Computed lattice parameter a, effective electron mass and band gap of crystals of space group Pn-3m that contain oxygen

Calculated values (r2SCAN, VASP 6.6.1) of the lattice parameter a, effective electron mass and band gap are listed for 6 crystals of space group Pn-3m that contain oxygen.

```json
[
  {"crystal": "Li2O", "a (Å)": 4.15, "electron mass (mₑ)": 0.555, "band gap (eV)": 3.288},
  {"crystal": "Na3LiO2", "a (Å)": 5.33, "electron mass (mₑ)": 0.412, "band gap (eV)": 3.160},
  {"crystal": "K3LiO2", "a (Å)": 6.13, "electron mass (mₑ)": 0.452, "band gap (eV)": 2.058},
  {"crystal": "Rb3LiO2", "a (Å)": 6.50, "electron mass (mₑ)": 0.427, "band gap (eV)": 1.476},
  {"crystal": "Na2O", "a (Å)": 4.99, "electron mass (mₑ)": 0.310, "band gap (eV)": 1.034},
  {"crystal": "Cu2O", "a (Å)": 4.26, "electron mass (mₑ)": 0.920, "band gap (eV)": 0.770}
]
```

Band gap: maximum 3.288 eV (Li2O), minimum 0.770 eV (Cu2O). There is no clear relation between the band gap and the lattice parameter a of these crystals. The band gap falls step by step along Na3LiO2 3.160 eV, K3LiO2 2.058 eV, Rb3LiO2 1.476 eV, where one element is replaced by the next in its group.